**Computed elastic constant C33 and elastic constant C44 for crystals of three elements**

The table lists elastic constant C33 and elastic constant C44 for 9 crystals of three elements, calculated with PET-OMat-S in UPET.

| crystal | structure | C33 (GPa) | C44 (GPa) |
|---|---|---|---|
| Al2Ni7Sn2 | P-6m2 | 261.0 | 21 |
| FeCo2Au4 | R-3m | 212.6 | 34 |
| Al2Ni3Cu3 | R-3m | 295.5 | 38 |
| Al4As3P | I-42m | 108.2 | 53 |
| FePdPt | P3m1 | 294.4 | 59 |
| Ta3VN2 | P3m1 | 396.5 | 77 |
| Ta3VC2 | P3m1 | 425.6 | 80 |
| GaFe6Pt | P4/mmm | 153.1 | 94 |
| CoNiPd | I4mm | 234.9 | 110 |

Elastic constant C33 is highest for Ta3VC2, at 425.6 GPa, and lowest for Al4As3P, at 108.2 GPa. The table gives no clear connection between elastic constant C33 and elastic constant C44.